## Density of states near the Fermi level, change in volume per atom and distance to the site's neighbours of point defects in crystals that contain gold

We now look at 7 point defects in crystals that contain gold. Their density of states near the Fermi level, change in volume per atom and distance to the site's neighbours, as given below, come from PBEsol calculations carried out in SIESTA.

```json
[
  {"crystal": "InAu3", "crystal structure": "Pmmn", "defect": "12.5% Sn", "DOS within 0.4 eV of the Fermi level (states/eV per atom)": 0.29, "change in volume (%)": 0.4, "mean distance to neighbours (Å)": 2.97},
  {"crystal": "CuAu5Sn6", "crystal structure": "R-3", "defect": "20% Zn", "DOS within 0.4 eV of the Fermi level (states/eV per atom)": 0.36, "change in volume (%)": -1.0, "mean distance to neighbours (Å)": 2.80},
  {"crystal": "CuAuSn2", "crystal structure": "P3m1", "defect": "16.7% Pb", "DOS within 0.4 eV of the Fermi level (states/eV per atom)": 0.33, "change in volume (%)": 1.7, "mean distance to neighbours (Å)": 2.83},
  {"crystal": "MnAuSb", "crystal structure": "half-Heusler", "defect": "25% Co", "DOS within 0.4 eV of the Fermi level (states/eV per atom)": 0.78, "change in volume (%)": -1.9, "mean distance to neighbours (Å)": 2.74},
  {"crystal": "In2AuSn2", "crystal structure": "Aea2", "defect": "25% Zn", "DOS within 0.4 eV of the Fermi level (states/eV per atom)": 0.43, "change in volume (%)": -0.2, "mean distance to neighbours (Å)": 2.85},
  {"crystal": "CuAu2Sn3", "crystal structure": "Cmc2_1", "defect": "16.7% As", "DOS within 0.4 eV of the Fermi level (states/eV per atom)": 0.37, "change in volume (%)": -2.0, "mean distance to neighbours (Å)": 2.77},
  {"crystal": "Au5Sn", "crystal structure": "R32", "defect": "20% Pd", "DOS within 0.4 eV of the Fermi level (states/eV per atom)": 0.33, "change in volume (%)": -2.4, "mean distance to neighbours (Å)": 2.91}
]
```

Among these crystals, InAu3 with 12.5% Sn has the largest distance to the site's neighbours, at 2.97 Å, and MnAuSb with 25% Co the smallest distance to the site's neighbours, at 2.74 Å. There is a general tendency for the distance to the site's neighbours to be smaller in crystals whose density of states near the Fermi level is higher. Compare In2AuSn2 with 25% Zn with CuAu5Sn6 with 20% Zn. Although the density of states near the Fermi level of In2AuSn2 with 25% Zn (0.43 states/eV per atom) is higher than that of CuAu5Sn6 with 20% Zn (0.36 states/eV per atom), the distance to the site's neighbours of In2AuSn2 with 25% Zn (2.85 Å) is larger than that of CuAu5Sn6 with 20% Zn (2.80 Å). For the 3 crystals that contain copper, the mean distance to the site's neighbours comes to 2.80 Å. The remaining crystals average 2.87 Å.